Crystals of space group P4mm: mean nearest-neighbour distance, density and band gap

The table below lists the mean nearest-neighbour distance, density and band gap of 8 crystals of space group P4mm, all calculated with vdW-DF-C09 in SIESTA 5.4.2.

| crystal | mean nearest-neighbour distance (Å) | density (g/cm³) | band gap (eV) |
|---|---|---|---|
| MgTiS3 | 2.335 | 2.411 | 0.54 |
| MgTiO3 | 1.891 | 3.307 | 2.67 |
| MgTiSe3 | 2.467 | 3.782 | 0.28 |
| Cs2Mg2SbP | 3.061 | 4.120 | 0.99 |
| K2TaNbO6 | 2.128 | 5.848 | 1.45 |
| GeSnO2 | 2.149 | 5.872 | 0.55 |
| PbTiO3 | 2.045 | 8.213 | 1.70 |
| CdPbO2 | 2.296 | 8.741 | 0.51 |

Sorting the table by mean nearest-neighbour distance shows the band gap mostly falling, so crystals with a larger mean nearest-neighbour distance usually have a smaller band gap. One exception to this is Cs2Mg2SbP, which has a larger mean nearest-neighbour distance than CdPbO2 (3.061 Å against 2.296 Å), yet its band gap of 0.99 eV is larger than the 0.51 eV of CdPbO2.

Averaged over the 5 crystals that contain oxygen, the band gap is 1.38 eV, compared with 0.60 eV for the rest. The largest band gap in the table belongs to MgTiO3 (2.67 eV), and the smallest to MgTiSe3 (0.28 eV).